Here are the calculated density of states near the Fermi level and work function for 10 films with (100) faces, obtained with LDA in SIESTA 5.4.2. The structures used here were relaxed beforehand with PBE.

| crystal | crystal structure | film | DOS within 0.2 eV of the Fermi level (states/eV per atom) | work function (eV) |
|---|---|---|---|---|
| Mo2AsP(100) | Pmn2_1 | 9.9 Å | 0.7 | 4.48 |
| Ti2N(100) | rutile | 5.0 Å | 1.5 | 2.77 |
| Rh4Ru3(100) | C2/m | 13.4 Å | 1.3 | 4.83 |
| MoP2(100) | C2/m | 14.9 Å | 0.3 | 4.73 |
| MnCoAs2(100) | Pmn2_1 | 5.2 Å | 0.8 | 4.65 |
| Ga3Co(100) | P4_2/mnm | 6.3 Å | 0.8 | 4.32 |
| GaSn(100) | I-4m2 | 8.3 Å | 0.7 | 4.09 |
| CoIrRu2(100) | I4/mmm | 7.4 Å | 1.6 | 5.15 |
| IrO2(100) | rutile | 11.4 Å | 0.8 | 6.28 |
| Fe2As(100) | P4/nmm | 7.3 Å | 1.1 | 4.69 |

The work function is largest for IrO2(100) (6.28 eV) and smallest for Ti2N(100) (2.77 eV). Sorting by work function does not sort the density of states near the Fermi level in any recognizable way. MoP2(100) and Fe2As(100) have nearly the same work function (4.73 eV and 4.69 eV) but clearly different densities of states near the Fermi level (0.3 states/eV per atom and 1.1 states/eV per atom).